### Survey of volume per atom and density in crystals that contain bismuth

For 10 crystals that contain bismuth, the volume per atom and density were calculated with PET-MAD-S 1.6+D3(BJ) in UPET. The results follow. Mean atomic mass is determined by the formula and was not calculated.

```
crystal             volume per atom (Å³)  density (g/cm³)  mean atomic mass (u)
Na6BiSb (P-6m2)                   28.905            3.366                  58.6
Ba3Na3BiP2 (P-6)                  30.580            4.537                  83.5
BiF5 (P6_3/mmc)                   17.316            4.858                  50.7
Cs3Bi (Fm-3m)                     48.800            5.170                 151.9
ScBiSb2Te3Se3 (Pm)                29.599            6.268                 111.7
Bi3SbTeSe3S2 (Cm)                 28.320            6.903                 117.7
Bi4Te3Se2S (Pm)                   31.262            7.483                 140.9
BiAsO4 (I4_1/a)                   12.497            7.704                  58.0
BiClO (P4/nmm)                    18.528            7.780                  86.8
BiIO (P4/nmm)                     24.071            8.092                 117.3
```

A larger volume per atom generally goes with a higher mean atomic mass. Compare Ba3Na3BiP2 and Bi3SbTeSe3S2. The volume per atom is larger for Ba3Na3BiP2 (30.580 Å³) than for Bi3SbTeSe3S2 (28.320 Å³), while the mean atomic mass is lower for Ba3Na3BiP2 (83.5 u) than for Bi3SbTeSe3S2 (117.7 u). The same holds for Na6BiSb relative to BiClO. At 28.905 Å³, its volume per atom is larger than the 18.528 Å³ of BiClO, yet its mean atomic mass, 58.6 u, is lower than the 86.8 u of BiClO. For the 3 entries that contain oxygen, the mean volume per atom comes to 18.365 Å³. For the rest it is 30.683 Å³. Cs3Bi shows the largest volume per atom of the set, 48.800 Å³, and BiAsO4 the smallest, 12.497 Å³.